**Calculated minimum direct gap and mean nearest-neighbour distance for sheets that contain bismuth**

Below are 7 sheets that contain bismuth. For each one, the table gives minimum direct gap and mean nearest-neighbour distance. The values come from rVV10 calculations in Quantum ESPRESSO.

```
crystal              form  minimum direct gap (eV)  mean nearest-neighbour distance (Å)
PbBi2Te4         2 layers                      0.6                                3.183
LaBiI6       single layer                      2.8                                3.141
GeBi2Te4     single layer                      1.1                                3.081
YBiI6        single layer                      2.9                                3.062
GeBi2Te3Se   single layer                      0.8                                3.016
GeBi2Te2Se2  single layer                      0.6                                2.958
Bi2S3        single layer                      1.5                                2.815
```

Is mean nearest-neighbour distance related to minimum direct gap in this table? Not in any clear way. Consider the 4 crystals that contain tellurium. On average their minimum direct gap is 0.8 eV. The remaining crystals average 2.4 eV.